### A survey of change in volume per atom and substitution energy in hafnium-doped crystals

The 20 hafnium-doped crystals in the table below are compared by their change in volume per atom and substitution energy. Every entry is a calculated value, obtained with HSE06 as implemented in the unnamed plane-wave code.

```
crystal     crystal structure                      defect  change in volume (%)  substitution energy (eV)
Cu2ZnSnSe4              I-42m  Hf-doped, cell of 40 atoms                   0.1                    -2.151
SrAgBiSe3              P2_1/m  Hf-doped, cell of 24 atoms                  -2.3                    -2.049
TiPt3                P6_3/mmc  Hf-doped, cell of 32 atoms                   0.9                    -0.903
NbIr                   P4/mmm  Hf-doped, cell of 32 atoms                   0.7                    -0.609
Ru                        hcp  Hf-doped, cell of 36 atoms                   1.4                    -0.589
NbRu3              Cu3Au type  Hf-doped, cell of 32 atoms                   0.6                    -0.091
Ti2In5                 P4/mbm  Hf-doped, cell of 28 atoms                   1.2                    -0.059
Ti2Sn                P6_3/mmc  Hf-doped, cell of 36 atoms                   0.8                     0.069
TiAg                   P4/nmm  Hf-doped, cell of 32 atoms                   1.1                     0.103
TiSe                NiAs type  Hf-doped, cell of 36 atoms                   1.0                     0.123
Zr5Ge3               P6_3/mcm  Hf-doped, cell of 32 atoms                  -0.2                     0.255
Ti5Se4                   I4/m  Hf-doped, cell of 27 atoms                   1.4                     0.319
TiCr2             cubic Laves  Hf-doped, cell of 24 atoms                   1.5                     0.329
ZrNi2Si2               I4/mmm  Hf-doped, cell of 25 atoms                  -0.2                     0.351
ZrTe                  WC type  Hf-doped, cell of 36 atoms                  -0.1                     0.521
Y4ScAs5                  I4/m  Hf-doped, cell of 40 atoms                  -0.5                     0.638
YC2                    I4/mmm  Hf-doped, cell of 24 atoms                  -3.1                     1.145
Ba5Ga5Sn                P-6m2  Hf-doped, cell of 33 atoms                  -3.4                     2.015
NiSi2                fluorite  Hf-doped, cell of 24 atoms                   5.8                     3.002
CaF2                 fluorite  Hf-doped, cell of 24 atoms                  -0.7                     5.472
```

No consistent connection between substitution energy and change in volume per atom can be read from these values. Of all the entries, Hf-doped NiSi2 shows the largest change in volume per atom and Hf-doped Ba5Ga5Sn the smallest: 5.8 % against -3.4 %. These energies describe neutral defects, where atoms are exchanged with the pure elements.